### Point defects in crystals that contain oxygen: change in volume per atom, maximum atomic spin moment and gap between filled and empty levels

The table below holds 8 point defects in crystals that contain oxygen. Its columns give the change in volume per atom, maximum atomic spin moment and gap between filled and empty levels. The values come from calculations with HSE06 in the unnamed code.

| crystal | crystal structure | defect | change in volume (%) | max. spin moment of an atom (μB) | gap between filled and empty levels (eV) |
|---|---|---|---|---|---|
| HfO2 | P4_2/nmc | 6.25% Fe | 1.072 | 3.384 | 2.1 |
| SiO2 | I-42d | 6.25% Fe | 0.219 | 3.222 | 2.4 |
| MgO | rock salt | Pd-doped, cell of 54 atoms | 1.101 | 1.361 | 3.3 |
| In2O3 | R-3c | Cu-doped, cell of 30 atoms | -2.186 | 1.075 | 2.5 |
| Nb2O5 | C2/c | Pt-doped, cell of 28 atoms | -0.833 | 0.704 | 2.2 |
| SnO2 | rutile | 12.5% P | 14.479 | 0.567 | 0.7 |
| Y2O3 | Ia-3 | As-doped, cell of 40 atoms | 2.663 | 0.302 | 1.7 |
| Bi2SiO5 | Cmc2_1 | Ga-doped, cell of 32 atoms | 3.291 | 0.200 | 1.2 |

Look at the gap between filled and empty levels and the change in volume per atom side by side. Where the gap between filled and empty levels is larger, the change in volume per atom is mostly smaller. An exception appears with Pd-doped MgO and Pt-doped Nb2O5. Of the two, Pd-doped MgO has the larger gap between filled and empty levels: 3.3 eV versus 2.2 eV. Its change in volume per atom, however, is larger: 1.101 % versus -0.833 %. The largest gap between filled and empty levels in the table is that of Pd-doped MgO. The smallest is that of SnO2 with 12.5% P.